Band gap, mean nearest-neighbour distance and density of crystals of space group Cm

We ran PBEsol calculations in VASP on 8 crystals of space group Cm, and what you see in the table are the resulting band gap, mean nearest-neighbour distance and density.

| crystal | band gap (eV) | mean nearest-neighbour distance (Å) | density (g/cm³) |
|---|---|---|---|
| Lu2HfSiO7 | 4.3 | 1.844 | 7.23 |
| ZrGePb2N4 | 1.7 | 2.005 | 8.12 |
| MgZnGeO4 | 1.4 | 1.814 | 4.52 |
| Al5As4P | 1.3 | 2.425 | 3.45 |
| YAl3P2N2 | 0.7 | 2.064 | 3.32 |
| Ga2In3Sb3As2 | 0.0 | 2.591 | 5.64 |
| TiW2CN2 | 0.0 | 2.147 | 12.71 |
| Si4Ge3Sn2C | 0.0 | 2.276 | 4.59 |

A crystal with a larger band gap here usually has a smaller mean nearest-neighbour distance, though it isn't a strict rule. Not every crystal fits, though. Al5As4P has a band gap of 1.3 eV against 0.0 eV for TiW2CN2, but its mean nearest-neighbour distance, at 2.425 Å, is larger than the 2.147 Å of TiW2CN2.